**Lattice parameter a and band gap of crystals with the half-Heusler structure that contain germanium**

The following table collects lattice parameter a and band gap for 6 crystals with the half-Heusler structure that contain germanium. These are calculated values, obtained with rSCAN using GPAW. The mean atomic mass in the table is not a result of the calculations. It follows directly from the formula.

```
crystal,a (Å),mean atomic mass (u),band gap (eV)
TiNiGe,5.612,59.73,0.753
TiPdGe,5.912,75.64,0.751
HfNiGe,5.813,103.27,0.713
TiPtGe,5.944,105.19,1.059
HfPdGe,6.096,119.18,0.666
TaIrGe,5.978,148.60,1.156
```

In this table the mean atomic mass and the band gap show no clear relation to each other. HfNiGe and TiPtGe have nearly the same mean atomic mass (103.27 u and 105.19 u), but clearly different band gaps: 0.713 eV and 1.059 eV. Among the crystals in the table, TaIrGe has the largest band gap (1.156 eV), and HfPdGe has the smallest band gap (0.666 eV).